Crystals of two elements: longitudinal speed of sound and electron mean free path at 300 K

The table gives calculated longitudinal speed of sound and electron mean free path at 300 K for 11 crystals of two elements. The calculations were done in the unnamed plane-wave code at the PBEsol level.

| crystal | structure | longitudinal speed of sound (km/s) | electron mean free path at 300 K (nm) |
|---|---|---|---|
| ZnIn2 | fluorite | 3.08 | 11.41 |
| Ag5Sn | C2 | 3.74 | 15.43 |
| YAs | rock salt | 5.20 | 28.93 |
| Nb3Sb | Pm-3n | 5.75 | 5.94 |
| Ru3Si2 | P-3m1 | 6.15 | 2.70 |
| Sc2N | I4_1/amd | 7.79 | 2.59 |
| In2Rh | I4/mcm | 3.99 | 8.51 |
| PtGe2 | Pnnm | 4.41 | 7.60 |
| Rh2W | Cmcm | 5.87 | 4.81 |
| Ir2Sb | antifluorite | 4.48 | 23.00 |
| ScCd | CsCl type | 4.48 | 5.37 |

The longest electron mean free path at 300 K we found belongs to YAs, at 28.93 nm. The shortest belongs to Sc2N, at 2.59 nm. Most of the time, the crystals whose electron mean free path at 300 K is longer are the ones whose longitudinal speed of sound is lower. One case that goes against this is YAs compared with In2Rh. With an electron mean free path at 300 K of 28.93 nm against 8.51 nm, YAs has the longer electron mean free path at 300 K, but its longitudinal speed of sound of 5.20 km/s is higher than the 3.99 km/s of In2Rh.